### Computed outward shift of the neighbours and maximum shift of a host atom of point defects in crystals that contain lead

Below are outward shift of the neighbours and maximum shift of a host atom of 11 point defects in crystals that contain lead. They come from PET-OMat-S calculations run in UPET 0.3.1.

| crystal | crystal structure | defect | mean outward shift of neighbours (Å) | max. shift of a host atom (Å) |
|---|---|---|---|---|
| GaHg2PtPb2 | R-3m | Pt vacancy, cell of 23 atoms | −0.09 | 0.884 |
| CaMo2PbO8 | I-4 | Mo vacancy (site 2 of 2), cell of 23 atoms | 0.52 | 0.775 |
| HgPbS2 | R3m | Hg-on-Pb antisite, cell of 28 atoms | 0.08 | 0.428 |
| Ag5Pb2O6 | P-31m | Pb-on-Ag antisite (3-fold site), cell of 26 atoms | −0.05 | 0.314 |
| Li2GePbS4 | I-42m | Li vacancy, cell of 31 atoms | 0.01 | 0.271 |
| TiSnPb2O6 | Pmm2 | Sn-on-Pb antisite, cell of 30 atoms | 0.03 | 0.251 |
| Pb2SeS | R-3m | Pb vacancy, cell of 27 atoms | 0.14 | 0.194 |
| GePbC2 | P-4m2 | Pb vacancy, cell of 31 atoms | 0.03 | 0.185 |
| PbSb2O6 | P-31m | Pb-on-Sb antisite, cell of 27 atoms | 0.17 | 0.169 |
| Zr5CdPb3 | P6_3/mcm | Cd-on-Pb antisite, cell of 36 atoms | −0.01 | 0.096 |
| Pb4Te2SeS | Pmm2 | S-on-Se antisite, cell of 32 atoms | −0.05 | 0.080 |

The maximum shift of a host atom ranges from 0.080 Å for the S-on-Se antisite in Pb4Te2SeS to 0.884 Å for the Pt vacancy in GaHg2PtPb2. No clear pattern links the outward shift of the neighbours to the maximum shift of a host atom in this set.